The table below lists the gap between filled and empty levels and defect formation energy of 10 selenium vacancies, which I calculated with PBEsol in the unnamed code.

```json
[
  {"crystal": "Mo5Te2Se8", "crystal structure": "–", "defect": "Se vacancy (site 7 of 8), sheet, cell of 29 atoms", "gap between filled and empty levels (eV)": 0.824, "defect formation energy (eV)": 2.8},
  {"crystal": "Cd10Se9S", "crystal structure": "Cm", "defect": "Se vacancy (site 6 of 9), cell of 39 atoms", "gap between filled and empty levels (eV)": 0.934, "defect formation energy (eV)": 2.7},
  {"crystal": "Zn3Hg2Se5", "crystal structure": "R3m", "defect": "Se vacancy (site 2 of 5), cell of 29 atoms", "gap between filled and empty levels (eV)": 0.365, "defect formation energy (eV)": 1.4},
  {"crystal": "MgZn6Te2Se5", "crystal structure": "R3m", "defect": "Se vacancy (site 1 of 5), cell of 41 atoms", "gap between filled and empty levels (eV)": 0.270, "defect formation energy (eV)": 3.5},
  {"crystal": "TaNbWSe4S2", "crystal structure": "–", "defect": "Se vacancy (site 2 of 4), sheet, cell of 26 atoms", "gap between filled and empty levels (eV)": 0.000, "defect formation energy (eV)": 2.8},
  {"crystal": "Zn3Cd3Te4Se2", "crystal structure": "P3m1", "defect": "Se vacancy (next to 3 Cd and 1 Zn), cell of 35 atoms", "gap between filled and empty levels (eV)": 0.391, "defect formation energy (eV)": 2.8},
  {"crystal": "Cd4SeS3", "crystal structure": "P3m1", "defect": "Se vacancy, cell of 31 atoms", "gap between filled and empty levels (eV)": 1.107, "defect formation energy (eV)": 2.6},
  {"crystal": "GaInAg2Se4", "crystal structure": "I-4", "defect": "Se vacancy, cell of 31 atoms", "gap between filled and empty levels (eV)": 0.639, "defect formation energy (eV)": 2.1},
  {"crystal": "Pb4TeSe3", "crystal structure": "Cmmm", "defect": "Se vacancy (site 2 of 2), cell of 31 atoms", "gap between filled and empty levels (eV)": 0.155, "defect formation energy (eV)": 2.3},
  {"crystal": "PtSe2", "crystal structure": "–", "defect": "Se vacancy, sheet, cell of 35 atoms", "gap between filled and empty levels (eV)": 0.704, "defect formation energy (eV)": 1.5}
]
```

The defect formation energy ranges from 1.4 eV for the Se vacancy in Zn3Hg2Se5 to 3.5 eV for the Se vacancy in MgZn6Te2Se5. Set side by side, the gaps between filled and empty levels and defect formation energies of these crystals show no clear pattern. Neutral defects only. The pure elements are the reservoir for the atoms exchanged.